SIESTA 5.4.2 calculations with RPBE gave the densities of states near the Fermi level of the 9 crystals that contain zinc tabulated below. The structures used here are those relaxed with PBE. Mean atomic masses follow from the formulas, not from the calculations.

```json
[
  {"crystal": "BaZn2B2 (I4/mmm)", "DOS within 0.2 eV of the Fermi level (states/eV per atom)": 0.42, "mean atomic mass (u)": 57.94},
  {"crystal": "ZnPdW6 (P4/mmm)", "DOS within 0.2 eV of the Fermi level (states/eV per atom)": 0.59, "mean atomic mass (u)": 159.35},
  {"crystal": "ZnSi2GeP4 (I-4)", "DOS within 0.2 eV of the Fermi level (states/eV per atom)": 0.24, "mean atomic mass (u)": 39.76},
  {"crystal": "Ti2Zn (I4/mmm)", "DOS within 0.2 eV of the Fermi level (states/eV per atom)": 0.98, "mean atomic mass (u)": 53.70},
  {"crystal": "YZn5 (P6/mmm)", "DOS within 0.2 eV of the Fermi level (states/eV per atom)": 0.34, "mean atomic mass (u)": 69.30},
  {"crystal": "TiZnSn (P6_3/mmc)", "DOS within 0.2 eV of the Fermi level (states/eV per atom)": 0.72, "mean atomic mass (u)": 77.32},
  {"crystal": "LaZnNi2Si (I4mm)", "DOS within 0.2 eV of the Fermi level (states/eV per atom)": 0.89, "mean atomic mass (u)": 69.95},
  {"crystal": "ZrZn2 (cubic Laves)", "DOS within 0.2 eV of the Fermi level (states/eV per atom)": 1.27, "mean atomic mass (u)": 73.99},
  {"crystal": "MnZnPd2 (Pmmm)", "DOS within 0.2 eV of the Fermi level (states/eV per atom)": 0.30, "mean atomic mass (u)": 83.29}
]
```

No clear link between mean atomic mass and density of states near the Fermi level appears here. For YZn5 the mean atomic mass is 69.30 u and the density of states near the Fermi level is 0.34 states/eV per atom. For LaZnNi2Si they are 69.95 u and 0.89 states/eV per atom, so only the density of states near the Fermi level differs clearly. Of these crystals, ZrZn2 has the highest density of states near the Fermi level, at 1.27 states/eV per atom, and ZnSi2GeP4 the lowest density of states near the Fermi level, at 0.24 states/eV per atom.